Band gap and mean nearest-neighbour distance for a set of crystals that contain oxygen

Below are the band gap and mean nearest-neighbour distance of 9 crystals that contain oxygen. All values were calculated with PBEsol, using VASP.

```
crystal     structure  band gap (eV)  mean nearest-neighbour distance (Å)
AuAsP2O7           C2            2.0                                1.642
LaYSi2O7         C2/c            4.6                                1.757
Al2O3            C2/c            4.6                                1.791
WSnO5            Pmm2            0.2                                1.890
CaCo2O4        spinel            0.9                                1.958
WGe4SnO8         P2/m            0.0                                1.964
ZrHfSiSnO8       Pmmm            1.6                                1.964
ScIn3Cd2O8       R-3m            1.4                                2.157
ZrHf4Ti3O4         Cm            0.0                                2.184
```

Highest value of mean nearest-neighbour distance: ZrHf4Ti3O4, 2.184 Å. Lowest value: AuAsP2O7, 1.642 Å. In most cases, a crystal whose band gap is larger has a smaller mean nearest-neighbour distance. An exception: ZrHfSiSnO8, with a larger band gap than WSnO5 (1.6 eV against 0.2 eV), has a mean nearest-neighbour distance of 1.964 Å, which is larger than the 1.890 Å of WSnO5.